Distance to the site's neighbours and change in volume per atom in a set of boron-doped crystals

The table below lists the distance to the site's neighbours and change in volume per atom of 18 boron-doped crystals, calculated with PBEsol in GPAW 26.7.0.

| crystal | crystal structure | defect | mean distance to neighbours (Å) | change in volume (%) |
|---|---|---|---|---|
| HfRuP | P-62m | B-doped, cell of 27 atoms | 2.52 | -1.13 |
| SiGe3Sn4 | P3m1 | B-doped, +3% biaxial strain in the (0001) plane, cell of 32 atoms | 2.38 | -0.82 |
| SiGe5Sn2 | P3m1 | B-doped, cell of 32 atoms | 2.25 | -2.85 |
| Si4Ge7Sn | P3m1 | B-doped, cell of 36 atoms | 2.19 | -2.54 |
| SiGe2Sn | P3m1 | B-doped, cell of 36 atoms | 2.17 | -2.58 |
| Si5Ge6Sn | P3m1 | B-doped, cell of 48 atoms | 2.16 | -1.66 |
| Si3Ge7 | R3m | B-doped, cell of 30 atoms | 2.14 | -2.88 |
| Si3Ge2C | I-4m2 | B-doped, cell of 30 atoms | 2.13 | 1.03 |
| Si3Ge4Sn | Pmm2 | B-doped, cell of 32 atoms | 2.12 | -2.79 |
| Si2Ge | Pm | B-doped, cell of 24 atoms | 2.11 | -3.61 |
| Si5Ge3 | R3m | B-doped, cell of 32 atoms | 2.10 | -2.86 |
| GaCuSe2 | I-42d | B-doped, cell of 32 atoms | 2.09 | -0.68 |
| SiP2 | Pa-3 | B-doped, cell of 24 atoms | 2.08 | -1.84 |
| Si8Ge3C5 | P-4 | B-doped, cell of 32 atoms | 2.07 | 1.18 |
| Si15Ge | P3m1 | B-doped, cell of 48 atoms | 2.07 | -1.96 |
| Ge2Se3S | C2 | B-doped, cell of 36 atoms | 1.99 | -3.51 |
| MoSi4C5 | P3m1 | B-doped, cell of 40 atoms | 1.74 | -1.71 |
| Si3N4 | P6_3/m | B-doped, cell of 28 atoms | 1.60 | -2.57 |

No clear relation between change in volume per atom and distance to the site's neighbours can be seen in this table. The crystals B-doped Si8Ge3C5 and B-doped Si2Ge mark the two ends of the range in change in volume per atom, with 1.18 % and -3.61 %, respectively.